### Calculated minimum optical phonon frequency, density and maximum zone-centre phonon frequency without LO shift of crystals that contain tungsten

The table lists the minimum optical phonon frequency, density and maximum zone-centre phonon frequency without LO shift of 20 crystals that contain tungsten, calculated with EAM in LAMMPS.

```
crystal  structure  min. optical phonon at Γ (cm⁻¹)  density (g/cm³)  max. phonon at Γ, no LO shift (cm⁻¹)
W6Mo           R-3                              127            17.93                                 243.6
TaW4          C2/m                              101            18.78                                 218.3
W6Mo          C2/m                               94            17.93                                 254.6
TaAlWMo      F-43m                              149            11.96                                 282.1
Ta2W     CdI2 type                               98            17.56                                 169.7
Ta5W3         P2/m                               88            17.67                                 192.7
TaW2Mo      P4/mmm                              125            16.43                                 233.4
TaW2Mo3       Cmm2                               66            14.43                                 271.3
TaW3          Ama2                               89            17.83                                 261.8
TiTaW2        Pmmm                               97            14.80                                 281.9
TaW6        I4/mmm                               80            18.93                                 193.9
CoW7          C2/m                              108            17.93                                 243.2
Ta2W         P-3m1                               98            17.56                                 169.7
TaW2Mo        Cmm2                               78            16.46                                 239.7
W4Mo          R-3m                              144            17.38                                 247.5
TaW4          Fmmm                               69            18.78                                 225.0
AlW6          Fmmm                               40            16.53                                 269.6
TiW           Cmmm                               99            11.46                                 284.6
TaW6           R-3                              100            18.92                                 210.2
TaCo6W       P-6m2                               41            12.26                                 299.0
```

Where the density is higher, the maximum zone-centre phonon frequency without LO shift is mostly lower. An exception: TaW3, with density 17.83 g/cm³, has a maximum zone-centre phonon frequency without LO shift of 261.8 cm⁻¹, while TaW2Mo (P4/mmm), with density 16.43 g/cm³, has 233.4 cm⁻¹. So TaW3 has the higher density, but its maximum zone-centre phonon frequency without LO shift is higher. Ta2W (CdI2 type) and W4Mo have nearly the same density (17.56 g/cm³ and 17.38 g/cm³) but clearly different maximum zone-centre phonon frequency without LO shift (169.7 cm⁻¹ and 247.5 cm⁻¹). The highest density in the table belongs to TaW6 (I4/mmm) (18.93 g/cm³), the lowest to TiW (11.46 g/cm³).